This page gathers mean nearest-neighbour distance and Fermi velocity for 14 crystals of two elements. None of these numbers are measured. They come from PBEsol calculations run in VASP 6.6.1. We list the mean atomic mass for reference. It is obtained from the formula alone.

\begin{tabular}{lrrrr}
\hline
crystal & structure & mean atomic mass (u) & mean nearest-neighbour distance (Å) & mean Fermi velocity (×10⁵ m/s) \\
\hline
SmH2 & fluorite & 50.79 & 2.36 & 0.4 \\
EuAg3 & Fm-3m & 118.89 & 3.00 & 2.5 \\
Ti2W & I4/mmm & 93.19 & 2.69 & 2.7 \\
CoRu & Cmmm & 80.00 & 2.51 & 3.2 \\
La3Al & Cu3Au type & 110.93 & 3.46 & 3.4 \\
HgPd3 & Cu3Au type & 129.96 & 2.81 & 3.5 \\
AuBr & Cmcm & 138.44 & 2.79 & 3.7 \\
LuSe & NiAs type & 126.97 & 2.81 & 4.3 \\
SrSi2 & R-3m & 47.93 & 2.70 & 4.5 \\
LuSe & zinc blende & 126.97 & 2.67 & 6.0 \\
CaHg3 & Cu3Au type & 160.46 & 3.24 & 8.5 \\
In2Pd & P4/mmm & 112.02 & 2.81 & 9.8 \\
ZnCu & Fd-3m & 64.46 & 2.53 & 13.0 \\
GaIn & CsCl type & 92.27 & 3.06 & 14.3 \\
\hline
\end{tabular}

GaIn comes out on top in Fermi velocity, at 14.3 ×10⁵ m/s, while SmH2 sits at the bottom with 0.4 ×10⁵ m/s. We do not see any clear link between mean nearest-neighbour distance and Fermi velocity for these crystals. CoRu and ZnCu almost match in mean nearest-neighbour distance, at 2.51 Å and 2.53 Å, but differ clearly in Fermi velocity, at 3.2 ×10⁵ m/s and 13.0 ×10⁵ m/s.